I ran PET-OMat-S calculations in UPET for 12 crystals that contain titanium, and the table collects the resulting maximum zone-centre phonon frequency without LO shift, density and mean nearest-neighbour distance. The mean atomic mass is not a result of the calculations. I read it off the formula.

```
crystal      structure  mean atomic mass (u)  max. phonon at Γ, no LO shift (cm⁻¹)  density (g/cm³)  mean nearest-neighbour distance (Å)
Ti2VSiC4          P3m1                    28                                 764.4             3.82                               1.9537
HfTi2WO8          Cmmm                    49                                 732.9             6.99                               2.0019
La2TiNiO6       P4/mmm                    48                                 703.3             6.55                               2.0846
ScTiBi2O6           R3                    61                                 624.6             7.59                               2.0857
TiNbRuN3          P3m1                    47                                 582.0             7.67                               2.0993
TiWCN              R3m                    64                                 702.6            10.49                               2.1357
Sr3TiMoO7         I4mm                    43                                 624.1             5.22                               2.1371
TiAl2Ni3         P-3m1                    46                                 313.9             6.14                               2.5221
HfTiTa2Si4        Pmmm                    88                                 381.9             9.07                               2.6090
Ti3Cu2Mo         P-3m1                    61                                 236.9             6.82                               2.6629
TiAl2Cu            R3m                    41                                 334.1             4.48                               2.6877
Ti2Ta2Al5Ni       P4mm                    65                                 338.2             6.93                               2.7311
```

If I sort the table by density, TiWCN comes out on top at 10.49 g/cm³ and Ti2VSiC4 at the bottom at 3.82 g/cm³. I see a general tendency for the mean atomic mass to be higher when the density is higher. It is a tendency, not a law.

TiNbRuN3 and Ti3Cu2Mo break the pattern. With 7.67 g/cm³, TiNbRuN3 has the higher density (against 6.82 g/cm³ for Ti3Cu2Mo), while its mean atomic mass of 47 u is lower than the 61 u of Ti3Cu2Mo. It may seem surprising that Ti3Cu2Mo, with its heavier atoms, is the less dense of the two. The explanation is the space each atom occupies, 14.88 Å³ for Ti3Cu2Mo against 10.24 Å³ for TiNbRuN3. Because density is mean atomic mass over volume per atom, the larger volume outweighs the heavier mass.